Computed band gap and mean nearest-neighbour distance: crystals that contain tellurium

For 18 crystals that contain tellurium, the band gap and mean nearest-neighbour distance were calculated with r2SCAN+rVV10. The calculations were run in VASP 6.6.1, and the results are collected in the table.

| crystal | structure | band gap (eV) | mean nearest-neighbour distance (Å) |
|---|---|---|---|
| SnTeS | P-6m2 | 0.00 | 2.8433 |
| ReWTe2S2 | P-6m2 | 0.00 | 2.5604 |
| NbReTe3S | P3m1 | 0.00 | 2.6494 |
| ReSnTe3S | P3m1 | 0.00 | 2.8956 |
| ZrReTe2S2 | P-6m2 | 0.00 | 2.6697 |
| Ga2TeI2O | Pmm2 | 0.00 | 2.5391 |
| SiTe2 | Ibam | 0.36 | 2.5271 |
| Pb4TeSe3 | P4mm | 0.39 | 3.0366 |
| GaBiTeSe2 | R3m | 0.41 | 2.7891 |
| Sb4Te2Se3S | Pm | 0.43 | 2.7763 |
| GaTe | P6_3/mmc | 0.46 | 2.5482 |
| W4Te7Se | P3m1 | 0.61 | 2.6966 |
| WTeSe | P-6m2 | 0.62 | 2.6277 |
| InTe | P6_3/mmc | 0.66 | 2.8156 |
| Te2C | Pbcn | 0.93 | 1.9067 |
| W2TeS3 | Pmc2_1 | 1.01 | 2.4543 |
| AlSiTe | R-3m | 1.14 | 2.4975 |
| Rb2TeBr6 | Fm-3m | 2.02 | 2.9462 |

The mean nearest-neighbour distance of Pb4TeSe3, 3.0366 Å, is the largest value in the table. At the other end, 1.9067 Å is obtained for Te2C. Between mean nearest-neighbour distance and band gap, no clear connection can be made out for these crystals. A nearly equal mean nearest-neighbour distance (2.5391 Å and 2.4975 Å) does not imply a similar band gap, as is seen for Ga2TeI2O and AlSiTe, with 0.00 eV and 1.14 eV.